Below are 8 crystals of space group P4_2/mnm. Their volume per atom, band gap and formation energy come from calculations with PBE in the unnamed code. The mean atomic mass is fixed by the formula. The calculations do not change it.

```
crystal    volume per atom (Å³)  mean atomic mass (u)  band gap (eV)  formation energy (eV/atom)
Ta2Al                      17.2                129.63            0.0                     -0.2466
HfNi4As2                   13.4                 80.44            0.0                     -0.4884
IrO2                       10.9                 74.74            0.0                     -0.7920
In2MoO6                    12.7                 46.84            0.9                     -1.6471
WO2                        11.2                 71.95            0.0                     -1.8516
Ti2Sn3O10                  11.8                 40.79            1.7                     -2.1533
VO2                         9.9                 27.65            0.0                     -2.3442
Li2TiF6                    11.2                 19.53            4.5                     -3.2514
```

The largest volume per atom belongs to Ta2Al, with 17.2 Å³. The smallest volume per atom belongs to VO2, with 9.9 Å³. There is a trend in the table. Crystals with a higher formation energy tend to have a larger volume per atom. IrO2 and Ti2Sn3O10 go against this trend. The formation energy of IrO2 is higher (-0.7920 eV/atom against -2.1533 eV/atom). But its volume per atom is smaller (10.9 Å³ against 11.8 Å³).